Distance to the site's neighbours, maximum gap near the Fermi level and substitution energy of point defects in crystals that contain indium

This brief collects calculated values of distance to the site's neighbours, maximum gap near the Fermi level and substitution energy for 10 point defects in crystals that contain indium. All calculations were done with PBEsol in VASP 6.6.1.

| crystal | crystal structure | defect | mean distance to neighbours (Å) | max. gap near the Fermi level (eV) | substitution energy (eV) |
|---|---|---|---|---|---|
| AlGaIn3P5 | R3m | Hg-doped, cell of 40 atoms | 2.5408 | 0.81 | 1.539 |
| Y3InN4 | R-3m | Zr-doped, cell of 32 atoms | 2.2898 | 0.73 | -0.131 |
| Al2GaInN4 | P-42m | Pb-doped, cell of 32 atoms | 2.2734 | 0.97 | 3.698 |
| AlGaInP3 | P3m1 | Si-doped, cell of 36 atoms | 2.3144 | 0.95 | 1.724 |
| Sc2Ga3InN6 | Pm | Al-doped, cell of 24 atoms | 2.1052 | 0.73 | -2.144 |
| Ga5InN6 | P3m1 | Hg-doped, cell of 36 atoms | 2.2462 | 0.71 | 4.503 |
| Al2InAs3 | P3m1 | Zn-doped, cell of 24 atoms | 2.4573 | 0.83 | 0.999 |
| Al2In3AsP4 | Cm | Zn-doped, cell of 30 atoms | 2.3850 | 1.14 | 0.565 |
| AlGa3In2N6 | Cm | Sn-doped, cell of 36 atoms | 2.0853 | 0.99 | 0.921 |
| InAlN2 | Cm | Si-doped, +1% biaxial strain in the (10-10) plane, cell of 32 atoms | 2.4144 | 0.40 | 4.377 |

Among these crystals, Hg-doped AlGaIn3P5 has the largest distance to the site's neighbours (2.5408 Å) and Sn-doped AlGa3In2N6 the smallest (2.0853 Å). No clear trend links the substitution energy to the distance to the site's neighbours in the data shown. The defects here carry no charge, and the energies assume exchange of atoms with the pure elements.